**Films that contain zinc, calculated electron affinity, ionisation energy and minimum direct gap**

Given below: electron affinity, ionisation energy and minimum direct gap of 9 films that contain zinc. All values were calculated with HSE06@PBE, using GPAW. Structural relaxation was done separately, with PBE.

```
crystal           crystal structure                    film  electron affinity (eV)  ionisation energy (eV)  minimum direct gap (eV)
ZnCdSeS(11-20)                  R3m                   8.2 Å                     3.9                     6.5                     2.55
Na2ZnGeO4(010)                 C2/m                   6.1 Å                     2.6                     6.7                     4.17
MgZnF4(100)                    Cmmm                  10.1 Å                     4.2                    10.7                     6.58
ZnS(10-10)                        –  10 Å, S at the surface                     3.5                     6.8                     3.35
MgZn2SeS2(11-20)               P3m1                   5.9 Å                     3.3                     6.8                     3.49
ZnSiN2(11-20)                  P3m1                   9.2 Å                     3.7                     6.2                     2.42
Zn2SeS(010)                  Pmc2_1                   6.8 Å                     3.6                     6.4                     2.81
Zn3CdS4(11-20)                    –   8 Å, S at the surface                     3.7                     7.0                     3.31
YZnAsO(100)                  P4/nmm                   5.9 Å                     3.0                     3.9                     0.98
```

The minimum direct gap tends to be larger where the ionisation energy is higher. An exception: the ionisation energy of Zn3CdS4(11-20) is higher than that of Na2ZnGeO4(010) (7.0 eV against 6.7 eV), but its minimum direct gap is smaller (3.31 eV against 4.17 eV). The largest minimum direct gap belongs to MgZnF4(100), at 6.58 eV. The smallest belongs to YZnAsO(100), at 0.98 eV.